Results for crystals of four elements: minimum direct gap, density, mean nearest-neighbour distance and formation energy

The following 17 crystals of four elements were calculated with LDA. The program was SIESTA. The table shows their minimum direct gap, density, mean nearest-neighbour distance and formation energy.

```
crystal              minimum direct gap (eV)  density (g/cm³)  mean nearest-neighbour distance (Å)  formation energy (eV/atom)
Ba2TaAlO6 (Fm-3m)                      3.577             7.84                                2.124                       −3.55
Al3GaB2N6 (Cm)                         2.051             3.27                                1.639                       −1.27
LiAl2AgTe4 (I-4)                       1.960             4.86                                2.639                       −0.47
K2TaNbO6 (P4/mmm)                      1.880             6.02                                2.139                       −3.09
Mg2CdWO6 (Imm2)                        1.783             5.06                                1.919                       −2.31
Sc2AlInN4 (P2/m)                       1.411             5.60                                2.164                       −1.68
AuW2SbO8 (P2)                          1.349             8.90                                1.886                       −1.98
RbNaPb2Br6 (P4/mmm)                    1.236             4.29                                3.131                       −1.37
NaScZn4N4 (P2/m)                       1.191             5.89                                2.053                       −0.76
Zn2PbTe2Se (Imm2)                      1.161             5.99                                2.635                       −0.21
MgZn2CdSe4 (P3m1)                      1.064             4.96                                2.481                       −0.71
GaInTeS (Pmn2_1)                       0.959             5.87                                2.590                       −0.43
ZrHf3Se2S6 (Pm)                        0.363             6.40                                2.527                       −1.76
Al4Sb2AsP (P3m1)                       0.348             3.81                                2.490                       −0.28
AlGaSbP (P3m1)                         0.319             4.32                                2.432                       −0.26
InBi2SbSe6 (R3m)                       0.317             7.05                                2.836                       −0.41
AlGaInSb3 (Imm2)                       0.257             5.28                                2.677                       −0.12
```

The minimum direct gap and the formation energy tend to move in opposite directions. Where the minimum direct gap is larger, the formation energy is mostly lower. Compare LiAl2AgTe4 and ZrHf3Se2S6. The minimum direct gap of LiAl2AgTe4 is larger, at 1.960 eV against 0.363 eV. Yet its formation energy is higher: −0.47 eV/atom against −1.76 eV/atom. The formation energy spans a range from −3.55 eV/atom for Ba2TaAlO6 to −0.12 eV/atom for AlGaInSb3. The mean formation energy is −2.73 eV/atom among the 4 crystals that contain oxygen. It is −0.75 eV/atom among all other entries.